The table lists the calculated distance to the site's neighbours, change in volume per atom and density of states near the Fermi level of 11 point defects in crystals that contain palladium. All values were obtained with PBEsol in CP2K.

<table>
<tr><th>crystal</th><th>crystal structure</th><th>defect</th><th>mean distance to neighbours (Å)</th><th>change in volume (%)</th><th>DOS within 0.4 eV of the Fermi level (states/eV per atom)</th></tr>
<tr><td>Pd2SiGe</td><td>Pmc2_1</td><td>25% Bi</td><td>2.8416</td><td>5.59</td><td>0.32</td></tr>
<tr><td>CuPd2Sn</td><td>P4/mmm</td><td>25% Pb</td><td>2.8515</td><td>1.52</td><td>0.40</td></tr>
<tr><td>NiPdSi</td><td>P-62m</td><td>16.7% Ge</td><td>2.5303</td><td>1.38</td><td>0.28</td></tr>
<tr><td>NiPdSiGe</td><td>Pmm2</td><td>25% Cu</td><td>2.6631</td><td>1.33</td><td>0.36</td></tr>
<tr><td>Pd2Si</td><td>P-62m</td><td>16.7% Ga</td><td>2.5278</td><td>1.15</td><td>0.30</td></tr>
<tr><td>LaPd2Sb2</td><td>P4/nmm</td><td>12.5% Pb</td><td>2.7631</td><td>0.84</td><td>0.42</td></tr>
<tr><td>PdPt3Si3Ge</td><td>Pm</td><td>8.33% As, +1.5% biaxial strain in the (100) plane</td><td>2.6766</td><td>0.67</td><td>0.30</td></tr>
<tr><td>PdTe2</td><td>CdI2 type</td><td>Pt-doped, cell of 27 atoms</td><td>2.7118</td><td>0.21</td><td>0.45</td></tr>
<tr><td>Pd6SiGe2</td><td>P-6</td><td>25% Ga</td><td>2.4487</td><td>-0.22</td><td>0.27</td></tr>
<tr><td>CaPd2</td><td>cubic Laves</td><td>25% Na</td><td>3.1779</td><td>-1.21</td><td>0.50</td></tr>
<tr><td>Pd</td><td>fcc</td><td>12.5% Cu</td><td>2.7277</td><td>-2.36</td><td>1.32</td></tr>
</table>

- The highest density of states near the Fermi level in the table is found for Pd with 12.5% Cu, at 1.32 states/eV per atom, and the lowest for Pd6SiGe2 with 25% Ga, at 0.27 states/eV per atom.
- Where the density of states near the Fermi level is higher, the distance to the site's neighbours is mostly larger too.
- This trend is not followed by Pt-doped PdTe2 and Pd2SiGe with 25% Bi. For Pt-doped PdTe2, the density of states near the Fermi level is 0.45 states/eV per atom and the distance to the site's neighbours is 2.7118 Å, while for Pd2SiGe with 25% Bi they are 0.32 states/eV per atom and 2.8416 Å. Thus the density of states near the Fermi level of Pt-doped PdTe2 is higher, but its distance to the site's neighbours is smaller.